### How crystals with the fcc structure compare in density of states near the Fermi level, Fermi velocity and lattice parameter a

This table gathers 11 crystals with the fcc structure and gives the density of states near the Fermi level, Fermi velocity and lattice parameter a of each, as LAK predicts them in VASP.

```
crystal  DOS within 0.2 eV of the Fermi level (states/eV per atom)  mean Fermi velocity (×10⁵ m/s)   a (Å)
Pt                                                             1.9                             4.1  4.0034
Sc                                                             1.8                             3.1  4.7093
Ti                                                             1.5                             3.3  4.1755
Rh                                                             1.4                             5.9  3.8708
Ni                                                             1.2                             3.6  3.5470
Ru                                                             1.1                             6.7  3.8382
Re                                                             0.7                             7.8  3.9167
Co                                                             0.6                             5.4  3.5897
Ga                                                             0.4                            16.8  4.1994
Al                                                             0.3                            15.6  3.9849
Au                                                             0.3                            14.4  4.2546
```

No crystal here has a lattice parameter a above that of Sc, 4.7093 Å, and none falls below that of Ni, 3.5470 Å. In these crystals, the lattice parameter a does not follow the Fermi velocity in any clear way.